**Effective electron mass, mean nearest-neighbour distance and effective hole mass for a set of crystals of four elements**

We consider here 10 crystals of four elements, whose effective electron mass, mean nearest-neighbour distance and effective hole mass were computed with PBEsol in the unnamed plane-wave code and are listed in the table that follows.

\begin{tabular}{lrrr}
\hline
crystal & electron mass (mₑ) & mean nearest-neighbour distance (Å) & hole mass (mₑ) \\
\hline
Hf2SiSnO8 (Immm) & 0.385 & 1.907 & 1.62 \\
MgZn2Cd2O5 (Cm) & 0.113 & 2.008 & 0.34 \\
Mg3ZnHg2O6 (C2) & 0.128 & 2.018 & 0.34 \\
ZnBe2Cd3S6 (P1) & 0.201 & 2.224 & 0.43 \\
MgSiAsP (I2\_12\_12\_1) & 0.340 & 2.355 & 0.28 \\
AlGaSbP (R3m) & 0.293 & 2.437 & 0.15 \\
AlGaIn4P6 (Cm) & 0.090 & 2.459 & 0.17 \\
AlGa2Sb2As (Imm2) & 0.040 & 2.523 & 0.09 \\
Al3InSb3As (R3m) & 0.142 & 2.587 & 0.15 \\
Mg2Zn2CdTe5 (Imm2) & 0.114 & 2.714 & 0.30 \\
\hline
\end{tabular}

There is a general tendency for the effective hole mass to be smaller in those crystals whose mean nearest-neighbour distance is larger. Compare Mg2Zn2CdTe5 with AlGaSbP: the mean nearest-neighbour distance is larger for Mg2Zn2CdTe5 (2.714 Å, against 2.437 Å), whereas the effective hole mass is larger (0.30 mₑ, against 0.15 mₑ). No crystal in the table exceeds Mg2Zn2CdTe5 in mean nearest-neighbour distance (2.714 Å), and none falls below Hf2SiSnO8 (1.907 Å).